# Maximum zone-centre phonon frequency without LO shift, formation energy, Debye temperature and shear modulus for a set of crystals of space group Pmm2 that contain sulfur

Please find below the maximum zone-centre phonon frequency without LO shift, formation energy, Debye temperature and shear modulus of 10 crystals of space group Pmm2 that contain sulfur, which I calculated with PET-OMAD-S in UPET.

\begin{tabular}{lrrrr}
\hline
crystal & max. phonon at Γ, no LO shift (cm⁻¹) & formation energy (eV/atom) & elastic Debye temperature (K) & shear modulus (GPa) \\
\hline
LiScTeS & 408.8 & -1.3528 & 338 & 33.0 \\
ScAgTeS & 310.5 & -0.9403 & 269 & 30.6 \\
ScAuTeS & 343.7 & -0.9087 & 234 & 29.8 \\
BeCdSeS & 513.8 & -0.7003 & 302 & 28.9 \\
PdPtS2 & 443.5 & -0.4415 & 207 & 21.6 \\
HgSnTeS & 204.7 & -0.1968 & 170 & 17.5 \\
HgPbTeS & 239.1 & -0.2078 & 154 & 16.5 \\
CdHgTeS & 237.9 & -0.2994 & 150 & 12.7 \\
Cd2Hg2Te2SeS & 265.5 & -0.3010 & 146 & 12.5 \\
Mg2Hg2Te2SeS & 338.0 & -0.5853 & 154 & 11.5 \\
\hline
\end{tabular}

Crystals with a higher Debye temperature tend, on the whole, to have a lower formation energy. This does not hold for HgSnTeS and Cd2Hg2Te2SeS. The Debye temperature of HgSnTeS is higher, at 170 K against 146 K, but its formation energy is higher, at -0.1968 eV/atom against -0.3010 eV/atom. At -0.1968 eV/atom, the formation energy of HgSnTeS is the highest in the table. That of LiScTeS, at -1.3528 eV/atom, is the lowest. Taking separately the 3 crystals that contain scandium, I find a mean formation energy of -1.0673 eV/atom, compared with -0.3903 eV/atom for the other crystals.